### Calculated formation energy, density and band gap of crystals of space group Pm that contain chlorine

The table lists the formation energy, density and band gap of 9 crystals of space group Pm that contain chlorine, calculated with r2SCAN in VASP.

| crystal | formation energy (eV/atom) | density (g/cm³) | band gap (eV) |
|---|---|---|---|
| Bi4Se4I3Cl | -0.60 | 6.37 | 1.8 |
| Bi4Se4ICl3 | -0.70 | 6.05 | 1.8 |
| La2C2BrN4Cl | -1.47 | 4.75 | 3.7 |
| Tl2GeSnCl6 | -1.10 | 4.47 | 3.4 |
| Cs4ZnHgCl8 | -1.80 | 3.65 | 3.5 |
| Rb4ZnHgCl8 | -1.76 | 3.28 | 3.5 |
| Cs2GeSnCl6 | -1.58 | 3.14 | 3.8 |
| CsRbGe2Cl6 | -1.51 | 2.92 | 4.1 |
| K4ZnHgCl8 | -1.74 | 2.80 | 3.5 |

- In most cases, a higher density was accompanied by a smaller band gap.
- An exception was La2C2BrN4Cl, whose density of 4.75 g/cm³ exceeded the 3.65 g/cm³ of Cs4ZnHgCl8, while its band gap of 3.7 eV was larger than the 3.5 eV of Cs4ZnHgCl8.
- Cs2GeSnCl6 and K4ZnHgCl8 were also an exception: Cs2GeSnCl6 had the higher density (3.14 g/cm³ against 2.80 g/cm³), yet its band gap was larger than that of K4ZnHgCl8 (3.8 eV against 3.5 eV).

Whether all of these crystals can actually be made was not addressed by the calculations, and some of them exist only on paper.